### A table of electron affinity, energy above the bulk, ionisation energy and minimum direct gap for sheets that contain gallium

This table brings together 9 sheets that contain gallium and their electron affinity, energy above the bulk, ionisation energy and minimum direct gap. The numbers come from PBE+D3(BJ) calculations run in VASP.

<table>
<tr><th>crystal</th><th>form</th><th>electron affinity (eV)</th><th>energy above the bulk (J/m²)</th><th>ionisation energy (eV)</th><th>minimum direct gap (eV)</th></tr>
<tr><td>Ga2InSe2S</td><td>single layer</td><td>4.00</td><td>0.293</td><td>5.88</td><td>2.0</td></tr>
<tr><td>Ga4TeSe3</td><td>2 layers</td><td>4.17</td><td>0.294</td><td>5.40</td><td>1.3</td></tr>
<tr><td>Ga3InSe2S2</td><td>2 layers</td><td>4.12</td><td>0.295</td><td>5.69</td><td>1.6</td></tr>
<tr><td>GaSe</td><td>single layer</td><td>3.80</td><td>0.300</td><td>5.83</td><td>2.1</td></tr>
<tr><td>ZnGa2S4</td><td>single layer</td><td>3.99</td><td>0.301</td><td>5.25</td><td>1.4</td></tr>
<tr><td>Ga5In3Se8</td><td>single layer</td><td>4.08</td><td>0.301</td><td>5.82</td><td>1.7</td></tr>
<tr><td>Ga3TeSe2</td><td>2 layers</td><td>3.97</td><td>0.311</td><td>5.19</td><td>1.3</td></tr>
<tr><td>GaGeTe</td><td>2 layers</td><td>4.14</td><td>0.316</td><td>4.66</td><td>0.6</td></tr>
<tr><td>Ga3Te2Se</td><td>single layer</td><td>3.69</td><td>0.318</td><td>5.13</td><td>1.4</td></tr>
</table>

On the whole, crystals with a higher ionisation energy also have a larger minimum direct gap, though not every pair follows this. Not all crystals follow this pattern. The ionisation energy is higher for Ga4TeSe3 (5.40 eV) than for Ga3Te2Se (5.13 eV), whereas the minimum direct gap of Ga4TeSe3 (1.3 eV) is smaller than that of Ga3Te2Se (1.4 eV). If we split the table, the 4 crystals that contain tellurium come to a mean minimum direct gap of 1.1 eV, against 1.8 eV for all others. Looking down the minimum direct gap column, the largest value belongs to GaSe (2.1 eV) and the smallest to GaGeTe (0.6 eV).